## The layer spacing and net spin moment per atom of sheets that contain sulfur

This section records the layer spacing and net spin moment per atom calculated for 8 sheets that contain sulfur. All values came from PBE+D3(BJ) calculations carried out in VASP.

| crystal | form | layer spacing (Å) | net moment per atom (μB) |
|---|---|---|---|
| NbVS4 | 2 layers | 5.872 | 0.269 |
| TaVSnS6 | 2 layers | 5.536 | 0.134 |
| Cr2SeS2 | parallel, S over S | 9.943 | 0.888 |
| VSnS4 | 2 layers | 5.507 | 0.127 |
| CoSO | 3 layers | 4.547 | 0.115 |
| HfVS4 | 4 layers | 5.606 | 0.168 |
| VSnSeS3 | 2 layers | 5.651 | 0.134 |
| ZrVSe2S2 | 2 layers | 5.809 | 0.181 |

Crystals with a larger layer spacing tended to have a larger net spin moment per atom as well. One exception was VSnSeS3, whose layer spacing of 5.651 Å was larger than the 5.606 Å of HfVS4, while its net spin moment per atom, 0.134 μB, was smaller than that of HfVS4, 0.168 μB. No crystal in the table exceeded Cr2SeS2 in net spin moment per atom (0.888 μB), and none fell below CoSO (0.115 μB).